Table of densities of states near the Fermi level for crystals that contain germanium

For 16 crystals that contain germanium, the densities of states near the Fermi level were calculated with PBE using Elk, and the results are collected below. The geometries come from a prior relaxation with PBEsol. The mean atomic mass is not a calculated result but follows from the chemical formula.

```
crystal,mean atomic mass (u),DOS within 0.2 eV of the Fermi level (states/eV per atom)
Ge4SnPb3 (P-43m),129,0.13
ZrHf3Si2Ge2 (Pm),104,0.26
LaIr3Ge2 (P6/mmm),143,0.34
Pt2SiGe (P2_1/m),123,0.25
NaGe2 (CdI2 type),56,0.45
Si2GeSn (Pmm2),62,0.12
Ge3Pb (P-4m2),106,0.11
TiTaSi2Ge2 (C2),72,0.29
WGe2 (I4/mmm),110,0.28
Ge3Sn (R3m),84,0.06
SiGe4Sn3 (P-43m),84,0.02
TaW3Si3Ge (Pmm2),111,0.55
ZrHfCo4Ge4 (Cmmm),80,0.62
Ge7C (P-43m),65,0.10
NiRuGe2 (P2_1/m),76,0.41
TaNbGe (P3m1),115,0.52
```

Of all entries, ZrHfCo4Ge4 has the highest density of states near the Fermi level, at 0.62 states/eV per atom, and SiGe4Sn3 the lowest density of states near the Fermi level, at 0.02 states/eV per atom. The table shows no clear relation between mean atomic mass and density of states near the Fermi level. The mean density of states near the Fermi level is 0.08 states/eV per atom among the 4 crystals that contain tin and 0.35 states/eV per atom among the rest. For WGe2 and TaW3Si3Ge, the mean atomic mass is almost the same, 110 u and 111 u, whereas the density of states near the Fermi level is clearly different, 0.28 states/eV per atom and 0.55 states/eV per atom.